The table below lists the surface energy, work function, mean nearest-neighbour distance and band gap of 6 films that contain gallium, all calculated with r2SCAN+rVV10 in the unnamed plane-wave code.

\begin{tabular}{lrrrrrr}
\hline
crystal & crystal structure & film & surface energy (J/m²) & work function (eV) & mean nearest-neighbour distance (Å) & band gap (eV) \\
\hline
LiGaCo2O4(010) & C2/m & 4.2 Å & 1.94 & 4.3 & 1.833 & 0.00 \\
GaNiPdAs(010) & Pmn2\_1 & 11.3 Å & 1.61 & 4.9 & 2.395 & 0.00 \\
Ga4Ni3(001) & C2/m & 9.1 Å & 1.50 & 4.6 & 2.368 & 0.00 \\
ScAl2GaP4(110) & P4/mmm & 7.7 Å & 0.78 & 4.7 & 2.478 & 0.00 \\
GaNi7P2(100) & I4/mmm & 3.6 Å & 2.14 & 4.8 & 2.219 & 0.00 \\
MgGa3Ni4(10-10) & R-3m & 5.9 Å & 1.91 & 4.2 & 2.393 & 0.00 \\
\hline
\end{tabular}

Most crystals with a higher surface energy show a smaller mean nearest-neighbour distance, but this holds as a tendency rather than a rule. Compare GaNiPdAs(010) with Ga4Ni3(001). Although GaNiPdAs(010) has a higher surface energy (1.61 J/m² versus 1.50 J/m²), its mean nearest-neighbour distance is larger (2.395 Å versus 2.368 Å).